# Crystals that contain selenium: calculated band gaps

Calculations with HSE06 in the unnamed code provided the band gaps of 18 crystals that contain selenium, which are listed in the table below. The geometries had been optimized with PBE+D3(BJ) prior to the calculations reported here. Unlike the other columns, the mean atomic mass is obtained from the formula rather than from the calculations.

| crystal | structure | mean atomic mass (u) | band gap (eV) |
|---|---|---|---|
| Ge3SeS5 | P3m1 | 50.8 | 0.34 |
| GaCuSeS | P3m1 | 61.1 | 0.00 |
| FeSe2 | Pnnm | 71.3 | 1.50 |
| GaAgSeS | P-6m2 | 72.2 | 0.00 |
| GaInSeS | P-6m2 | 73.9 | 1.43 |
| In2SeS2 | P-3m1 | 74.5 | 0.00 |
| Hf3SeS5 | P31m | 86.1 | 1.53 |
| ReW3Se2S6 | P3m1 | 90.7 | 0.00 |
| WMoSe3S | Cm | 91.5 | 1.30 |
| Sn2TeSe2S | P3m1 | 92.5 | 0.00 |
| HfSeS | Cm | 96.5 | 1.27 |
| MoTeSe | R3m | 100.8 | 0.99 |
| Ta3VSe8 | P3m1 | 102.1 | 0.00 |
| W2Se3S | P-3m1 | 106.1 | 1.09 |
| Hf3Se5S | P31m | 106.9 | 1.06 |
| WSe2 | P6_3/mmc | 113.9 | 1.34 |
| HfPtSe4 | P2/m | 114.9 | 0.52 |
| HgSe | wurtzite | 139.8 | 0.00 |

Within this set, the band gap does not follow the mean atomic mass in any clear way.